Crystals of space group Cm: effective electron mass and band gap

LAK calculations in VASP give the effective electron mass and band gap of the 13 crystals of space group Cm listed here. Before these calculations, all structures had been relaxed with PBE. The mean atomic mass is not a calculated result but follows from the formula.

\begin{tabular}{lrrr}
\hline
crystal & electron mass (mₑ) & band gap (eV) & mean atomic mass (u) \\
\hline
AlGaIn3As5 & 0.1 & 0.784 & 81.58 \\
Al2Ga2InAs5 & 0.1 & 1.385 & 68.28 \\
HfGeSn2N4 & 0.5 & 1.663 & 68.07 \\
Al2BSbAs2 & 0.3 & 0.428 & 56.06 \\
SrCaSnPbO6 & 0.4 & 1.450 & 54.96 \\
Al4In4P7N & 0.2 & 0.518 & 49.88 \\
HfIn2SiO7 & 0.4 & 3.302 & 49.84 \\
ScAl2GaIn2N6 & 0.3 & 2.228 & 40.19 \\
ScAlInN3 & 0.3 & 2.412 & 38.13 \\
AlInO3 & 0.3 & 2.700 & 37.96 \\
Mg3Zn2CdO6 & 0.3 & 1.982 & 34.34 \\
MgZn2O3 & 0.3 & 2.078 & 33.84 \\
Al2GaInO6 & 0.3 & 3.358 & 33.45 \\
\hline
\end{tabular}

Crystals with a higher mean atomic mass mostly have a smaller band gap. Exceptions exist. For HfIn2SiO7, the mean atomic mass is 49.84 u and the band gap 3.302 eV, for Mg3Zn2CdO6 they are 34.34 u and 1.982 eV, so the mean atomic mass of HfIn2SiO7 is higher while its band gap is larger. HfGeSn2N4 is a further exception: its mean atomic mass is higher than that of Al4In4P7N (68.07 u against 49.88 u), yet its band gap is larger (1.663 eV against 0.518 eV). For the 3 crystals that contain arsenic, the mean band gap is 0.866 eV. For the rest it is 2.169 eV.